Calculated density and mean nearest-neighbour distance for crystals that contain zinc

The table below holds calculated values of density and mean nearest-neighbour distance for 11 crystals that contain zinc. All of them come from SevenNet-0 runs in SevenNet.

```
crystal     structure  density (g/cm³)  mean nearest-neighbour distance (Å)
Sc4ZnPb         P-6m2             5.54                               2.9577
MgZnTe2            Cm             4.48                               2.7175
LiZn2Pt       Heusler             9.68                               2.6464
MgZnS2          P-4m2             2.95                               2.3994
Zn4CdS5           R3m             4.16                               2.3699
BaZnF4           R-3m             4.92                               2.2540
LaYZnO4          I4mm             6.29                               2.0917
Zn2Sn3O8       P6_3mc             6.20                               2.0606
Zn2PbO4          Cmmm             7.24                               2.0063
MgZn3O4            Pm             4.78                               1.9962
MgZnGe4O10       Amm2             5.06                               1.8854
```

The mean nearest-neighbour distance ranges from 1.8854 Å for MgZnGe4O10 to 2.9577 Å for Sc4ZnPb. Across these crystals, the density does not follow the mean nearest-neighbour distance in any clear way.